Calculated effective electron mass and maximum zone-centre phonon frequency without LO shift of crystals that contain silver

The table lists effective electron mass and maximum zone-centre phonon frequency without LO shift for 11 crystals that contain silver. All values were calculated with PBE in SIESTA.

\begin{tabular}{lrrr}
\hline
crystal & structure & electron mass (mₑ) & max. phonon at Γ, no LO shift (cm⁻¹) \\
\hline
TaNbAg2O6 & R-3 & 0.438 & 874.4 \\
RhAgO2 & R-3m & 0.403 & 579.8 \\
Ag2PtF6 & P-3m1 & 1.413 & 545.3 \\
ScAgF4 & R-3m & 0.643 & 446.6 \\
NbAg3S4 & P-43m & 1.431 & 378.5 \\
LiScAg2Cl6 & Fm-3m & 0.374 & 325.3 \\
LiAg3Cl4 & C2/m & 0.312 & 238.7 \\
LiAg3I4 & C2/m & 0.331 & 199.9 \\
CuAgBr2 & R3m & 0.182 & 157.1 \\
Ag4Br3Cl & Pm-3m & 0.217 & 129.8 \\
AgCl & rock salt & 0.275 & 102.7 \\
\hline
\end{tabular}

The effective electron mass ranges from 0.182 mₑ for CuAgBr2 to 1.431 mₑ for NbAg3S4. A larger effective electron mass mostly goes with a higher maximum zone-centre phonon frequency without LO shift here. Compare NbAg3S4 (effective electron mass 1.431 mₑ, maximum zone-centre phonon frequency without LO shift 378.5 cm⁻¹) with TaNbAg2O6 (effective electron mass 0.438 mₑ, maximum zone-centre phonon frequency without LO shift 874.4 cm⁻¹). NbAg3S4 has the larger effective electron mass, yet the lower maximum zone-centre phonon frequency without LO shift.